Computed maximum shift of a host atom and density of states near the Fermi level for a set of niobium vacancies

This table gathers calculated values of the maximum shift of a host atom and density of states near the Fermi level for 7 niobium vacancies. All of them come from PBEsol calculations run in the unnamed code.

| crystal | crystal structure | defect | max. shift of a host atom (Å) | DOS within 0.4 eV of the Fermi level (states/eV per atom) |
|---|---|---|---|---|
| Nb5W2 | I4/mmm | Nb vacancy (site 1 of 3), cell of 34 atoms | 0.076 | 0.950 |
| Nb3AlC2 | P6_3/mmc | Nb vacancy (3-fold site), cell of 47 atoms | 0.090 | 0.305 |
| Nb4C3 | R-3m | Nb vacancy (3-fold site), cell of 27 atoms | 0.114 | 0.386 |
| Nb3Ag | P2/m | Nb vacancy (site 1 of 2), cell of 31 atoms | 0.134 | 0.858 |
| Ta6Nb | R-3 | Nb vacancy, cell of 34 atoms | 0.135 | 1.291 |
| Nb15In | Pm-3m | Nb vacancy (site 4 of 4), cell of 31 atoms | 0.138 | 1.092 |
| TiNbCo4 | F-43m | Nb vacancy, cell of 23 atoms | 0.348 | 1.442 |

For most pairs of crystals in the table, the one whose density of states near the Fermi level is higher also has the larger maximum shift of a host atom. The comparison between the Nb vacancy in Nb5W2 and the Nb vacancy in Nb4C3 departs from this pattern, since the Nb vacancy in Nb5W2 has the higher density of states near the Fermi level, 0.950 states/eV per atom against 0.386 states/eV per atom, while its maximum shift of a host atom is smaller, 0.076 Å against 0.114 Å. Of the crystals in the table, the Nb vacancy in TiNbCo4 has the largest maximum shift of a host atom, at 0.348 Å, and the Nb vacancy in Nb5W2 the smallest maximum shift of a host atom, at 0.076 Å.